Calculated elastic constant C33 and mean nearest-neighbour distance of crystals of two elements

Values of elastic constant C33 and mean nearest-neighbour distance are given for 13 crystals of two elements. They were obtained from WC calculations run in GPAW.

\begin{tabular}{lrrr}
\hline
crystal & structure & C33 (GPa) & mean nearest-neighbour distance (Å) \\
\hline
MgTe & wurtzite & 56.09 & 2.7862 \\
CdTe & wurtzite & 71.85 & 2.8030 \\
HgTe & wurtzite & 72.14 & 2.8220 \\
ZnTe & wurtzite & 101.73 & 2.6215 \\
InAs & wurtzite & 110.08 & 2.6306 \\
Si3Ge & P-4m2 & 146.58 & 2.3704 \\
AlAs & wurtzite & 147.45 & 2.4582 \\
GaAs & wurtzite & 152.68 & 2.4606 \\
AlP & wurtzite & 172.57 & 2.3676 \\
GaP & wurtzite & 185.74 & 2.3714 \\
NbAs & I4\_1md & 234.80 & 2.6067 \\
NbP & I4\_1md & 278.68 & 2.5212 \\
BP & wurtzite & 464.65 & 1.9538 \\
\hline
\end{tabular}

Crystals with a higher elastic constant C33 tend to have a smaller mean nearest-neighbour distance. A deviation: NbAs has elastic constant C33 234.80 GPa and mean nearest-neighbour distance 2.6067 Å, while Si3Ge has elastic constant C33 146.58 GPa and mean nearest-neighbour distance 2.3704 Å. Although the elastic constant C33 of NbAs is higher, its mean nearest-neighbour distance is larger. A further exception is NbP. Its elastic constant C33 of 278.68 GPa is higher than the 172.57 GPa of AlP, yet its mean nearest-neighbour distance of 2.5212 Å is larger than the 2.3676 Å of AlP. Extremes of elastic constant C33: maximum 464.65 GPa (BP), minimum 56.09 GPa (MgTe).